Computed refractive index at 589 nm, median optical transition energy and onset of strong absorption for crystals that contain copper

The table lists the refractive index at 589 nm, median optical transition energy and onset of strong absorption of 12 crystals that contain copper. All values were calculated with PBEsol in GPAW 26.7.0. Whether every crystal here can be made is not shown by calculations of this kind. Some of them exist only on paper.

<table>
<tr><th>crystal</th><th>refractive index at 589 nm</th><th>median optical transition energy (eV)</th><th>onset of absorption above 10 per μm (eV)</th></tr>
<tr><td>CuTeCN (P6_3mc)</td><td>2.68</td><td>4.46</td><td>2.71</td></tr>
<tr><td>AlCuO2 (P6_3/mmc)</td><td>2.75</td><td>4.40</td><td>2.59</td></tr>
<tr><td>ZnCu2GeS4 (I-4)</td><td>2.78</td><td>3.97</td><td>1.48</td></tr>
<tr><td>AlCuS2 (Pmn2_1)</td><td>3.18</td><td>4.73</td><td>2.34</td></tr>
<tr><td>MgCuAgSiSe4 (I-4)</td><td>3.25</td><td>4.33</td><td>1.97</td></tr>
<tr><td>AlGaCu2Se4 (I-4)</td><td>3.34</td><td>3.97</td><td>1.76</td></tr>
<tr><td>YCuS2 (P-4m2)</td><td>3.62</td><td>4.14</td><td>2.23</td></tr>
<tr><td>CdCu2SiTe4 (Ama2)</td><td>3.65</td><td>2.85</td><td>1.10</td></tr>
<tr><td>CuBSe2 (I-42d)</td><td>3.90</td><td>4.46</td><td>2.43</td></tr>
<tr><td>ZrZnCuAgSe4 (I-4)</td><td>4.04</td><td>3.47</td><td>1.80</td></tr>
<tr><td>CuSiBiS (R3m)</td><td>4.14</td><td>2.85</td><td>1.36</td></tr>
<tr><td>ZrZnCu2Se4 (I-42m)</td><td>4.21</td><td>3.23</td><td>1.74</td></tr>
</table>

- The highest refractive index at 589 nm in the table is that of ZrZnCu2Se4, 4.21. The lowest is that of CuTeCN, 2.68.
- Crystals with a higher median optical transition energy mostly have a lower refractive index at 589 nm.
- The tendency does not hold for CuBSe2 and ZnCu2GeS4. Although the median optical transition energy of CuBSe2 is higher (4.46 eV against 3.97 eV), its refractive index at 589 nm is higher (3.90 against 2.78).
- The median optical transition energy of AlCuO2 (4.40 eV) is close to that of CuBSe2 (4.46 eV). The refractive index at 589 nm, however, is 2.75 for AlCuO2 and 3.90 for CuBSe2.